Mean nearest-neighbour distance, band gap and effective hole mass for a set of crystals that contain germanium

So far, 13 crystals that contain germanium have been calculated with rSCAN in VASP, and their mean nearest-neighbour distance, band gap and effective hole mass are listed in the table. Only the mean atomic mass does not come from the calculations, since it follows directly from the formula.

| crystal | structure | mean nearest-neighbour distance (Å) | band gap (eV) | hole mass (mₑ) | mean atomic mass (u) |
|---|---|---|---|---|---|
| TiSi2GeO8 | P3m1 | 1.658 | 4.9 | 1.9 | 25.4 |
| Si3GeO8 | C2/m | 1.772 | 4.8 | 1.3 | 23.7 |
| SiGeO4 | C2 | 1.672 | 4.6 | 2.8 | 27.5 |
| HfGeO4 | I-4m2 | 1.920 | 3.7 | 3.4 | 52.5 |
| Si3Ge3N8 | R-3m | 1.887 | 3.1 | 0.8 | 29.6 |
| Zr2GeSnO8 | Cmm2 | 1.979 | 3.1 | 1.9 | 41.8 |
| GeO2 | P4_2/mnm | 1.885 | 2.3 | 1.3 | 34.9 |
| HfGeO4 | Cmmm | 1.934 | 2.2 | 1.7 | 52.5 |
| TiSi2GeO8 | Immm | 1.810 | 2.1 | 1.5 | 25.4 |
| Ge3Sn3N8 | R-3m | 1.978 | 0.9 | 0.7 | 49.0 |
| Si3Ge7 | R3m | 2.410 | 0.7 | 0.1 | 59.3 |
| Si4GeSn | I-4m2 | 2.419 | 0.4 | 0.2 | 50.6 |
| Si3Ge5Sn2 | I-4m2 | 2.471 | 0.3 | 0.1 | 68.5 |

For the rest of the table the mean effective hole mass is 0.4 mₑ, whereas the 8 crystals that contain oxygen average 2.0 mₑ. In general, the band gap is larger where the effective hole mass is larger, with some exceptions. The trend does not hold for Zr2GeSnO8 and Si3GeO8. Although Zr2GeSnO8 has the larger effective hole mass (1.9 mₑ against 1.3 mₑ), its band gap is smaller: 3.1 eV against 4.8 eV.